For 9 crystals that contain titanium, the table shows volume per atom and density. These are results of PBEsol calculations run in Quantum ESPRESSO. The mean atomic mass comes from the formula, not from the calculations.

```
crystal,structure,mean atomic mass (u),volume per atom (Å³),density (g/cm³)
TiPd2Ir,Heusler,113,14.758,12.74
BaTiAl2O6,I-42m,34,10.539,5.28
TiTaSi2,Immm,71,14.808,7.99
Ti3GeO8,C2,29,23.367,2.04
Hf2TiMoC4,C2/m,69,11.040,10.32
TiAl2Mo,I4/mmm,49,15.182,5.41
Ti2TaSi3C6,P3m1,36,11.724,5.11
Hf3Ti,Cu3Au type,146,20.355,11.90
Hf7TiC5,Cm,104,14.582,11.89
```

On the whole, the density is higher where the mean atomic mass is higher. One exception: TiTaSi2 has a higher mean atomic mass than Hf2TiMoC4, 71 u against 69 u, but a lower density, 7.99 g/cm³ against 10.32 g/cm³. More room per atom makes TiTaSi2 less dense than Hf2TiMoC4: 14.808 Å³, compared with 11.040 Å³. That outweighs the greater mean atomic mass of TiTaSi2, since density is mean atomic mass divided by volume per atom.